I calculated the volume per atom and band gap of 6 crystals of space group Pmmn that contain oxygen with PBEsol, running GPAW 26.7.0, and set out the values in the table below. The mean atomic mass in the table is not a result of the calculations. It follows directly from the chemical formula.

| crystal | volume per atom (Å³) | mean atomic mass (u) | band gap (eV) |
|---|---|---|---|
| ZrHfO4 | 10.965 | 55.6 | 4.16 |
| ZrSnO4 | 11.224 | 45.7 | 1.98 |
| SrCu2O3 | 13.114 | 43.8 | 0.00 |
| SiGe2SnO8 | 9.735 | 35.0 | 1.68 |
| MgCu2O3 | 9.986 | 33.2 | 0.00 |
| TiSiGe2O8 | 9.338 | 29.1 | 1.64 |

- Looking down the table, I see that the crystals with a larger volume per atom mostly show a higher mean atomic mass too.
- I note an exception in SrCu2O3 and ZrHfO4. Although SrCu2O3 has a larger volume per atom (13.114 Å³) than ZrHfO4 (10.965 Å³), its mean atomic mass of 43.8 u is lower than the 55.6 u found for ZrHfO4.
- Of the crystals in the table, SrCu2O3 has the largest volume per atom, 13.114 Å³, and TiSiGe2O8 the smallest, 9.338 Å³.

Measured band gaps are usually larger than those obtained with PBEsol.